Lattice parameter a and maximum zone-centre phonon frequency without LO shift of crystals of space group P3m1

This table reports calculated lattice parameter a and maximum zone-centre phonon frequency without LO shift for 11 crystals of space group P3m1. The calculations were made with vdW-DF-cx in SIESTA 5.4.2. I obtained the mean atomic mass from the formula, not from the calculations.

| crystal | mean atomic mass (u) | a (Å) | max. phonon at Γ, no LO shift (cm⁻¹) |
|---|---|---|---|
| MgHgSe2 | 96 | 4.344 | 271 |
| Cd2HgSeS2 | 95 | 4.236 | 284 |
| Ga3InTe2Se2 | 92 | 4.015 | 286 |
| InCuSe2 | 84 | 4.136 | 225 |
| CrWSe2S2 | 76 | 3.180 | 441 |
| LaYO3 | 55 | 3.803 | 496 |
| Sr2PH | 52 | 4.398 | 806 |
| ScInCS | 51 | 3.855 | 616 |
| MgZnSeS | 50 | 4.054 | 351 |
| MgZn2O3 | 34 | 3.250 | 591 |
| YAlO3 | 33 | 3.349 | 698 |

Among these crystals, the maximum zone-centre phonon frequency without LO shift reaches its maximum of 806 cm⁻¹ for Sr2PH and its minimum of 225 cm⁻¹ for InCuSe2. As a tendency, the maximum zone-centre phonon frequency without LO shift and the mean atomic mass run in opposite directions: the crystals whose maximum zone-centre phonon frequency without LO shift is higher mostly have a mean atomic mass that is lower.

Sr2PH does not fit this tendency: its maximum zone-centre phonon frequency without LO shift is higher than that of MgZn2O3 (806 cm⁻¹ against 591 cm⁻¹), yet its mean atomic mass is higher (52 u against 34 u). The 6 crystals that contain selenium have a mean maximum zone-centre phonon frequency without LO shift of 310 cm⁻¹, and the others one of 641 cm⁻¹.